This table holds calculated values of the formation energy and minimum optical phonon frequency for 8 crystals that contain indium. All calculations used r2SCAN and were run in VASP.

```
crystal	structure	formation energy (eV/atom)	min. optical phonon at Γ (cm⁻¹)
MgGaInO4	R3m	-2.29	101
Y2ScInN4	P4mm	-1.51	96
InAuO2	R-3m	-1.20	97
Sc2Ga3InN6	P-3m1	-0.80	81
SrInSn	P6_3/mmc	-0.63	33
InPS4	I-4	-0.51	85
AlGaIn2As4	P-4m2	-0.45	54
GaIn4AsP4	R3m	-0.37	38
```

In most cases, the crystal with the higher formation energy has the lower minimum optical phonon frequency. An example that does not fit is AlGaIn2As4, whose formation energy (-0.45 eV/atom) is higher than that of SrInSn (-0.63 eV/atom), although its minimum optical phonon frequency (54 cm⁻¹) is higher than that of SrInSn (33 cm⁻¹). Of all entries, MgGaInO4 has the highest minimum optical phonon frequency (101 cm⁻¹), while SrInSn has the lowest (33 cm⁻¹). Keep in mind that a calculation like this cannot tell whether each of these crystals can be made, and some are known only on paper.